The shear modulus and mean nearest-neighbour distance of 9 crystals that contain copper have been calculated with PBE, using VASP. The results are collected in the following table.

| crystal | shear modulus (GPa) | mean nearest-neighbour distance (Å) |
|---|---|---|
| AlInCu2O4 (C2/m) | 52.45 | 1.912 |
| Sc3Cu2Ru (P-3m1) | 43.89 | 2.775 |
| Cu2Se (antifluorite) | 5.71 | 2.529 |
| MgCuSb (half-Heusler) | 36.07 | 2.707 |
| CuRh (CsCl type) | 46.28 | 2.579 |
| YScCu2 (P4/mmm) | 35.40 | 2.925 |
| VCu3Se3S (R3m) | 21.65 | 2.300 |
| ZrCdCu2 (Heusler) | 50.61 | 2.778 |
| CuPt3 (Cu3Au type) | 75.85 | 2.754 |

For YScCu2 a mean nearest-neighbour distance of 2.925 Å was obtained, the largest in the set, and for AlInCu2O4 one of 1.912 Å, the smallest. No consistent trend of the mean nearest-neighbour distance with the shear modulus could be identified in the table.